The table lists the minimum direct gaps of 7 crystals that contain selenium, calculated with LDA in GPAW. Structural relaxation had been done earlier with PBE, and those structures were used as input. The mean atomic mass followed from the formula and was not part of the calculated results.

\begin{tabular}{lrrr}
\hline
crystal & structure & mean atomic mass (u) & minimum direct gap (eV) \\
\hline
CaHgPbSe3 & P-6 & 114.1 & 0.623 \\
MgPb4Se2S3 & Cm & 110.7 & 0.916 \\
RuTeSe & Pmn2\_1 & 102.5 & 0.800 \\
Sc2AlGaSe6 & R3 & 66.0 & 1.169 \\
Ca3Se2S & P-6m2 & 51.7 & 2.534 \\
Ca2Zn2SeS3 & P3m1 & 48.3 & 1.394 \\
Al2SeS & Pmn2\_1 & 41.2 & 1.655 \\
\hline
\end{tabular}

Ca3Se2S had the largest minimum direct gap in the table (2.534 eV), and CaHgPbSe3 had the smallest minimum direct gap (0.623 eV). Minimum direct gap and mean atomic mass tended to move in opposite directions: where the minimum direct gap was larger, the mean atomic mass was mostly lower. MgPb4Se2S3 was an exception when compared with RuTeSe. Its minimum direct gap was larger, 0.916 eV against 0.800 eV, and yet its mean atomic mass was higher, 110.7 u against 102.5 u. The 4 crystals that contain sulfur had a mean minimum direct gap of 1.625 eV, the others one of 0.864 eV.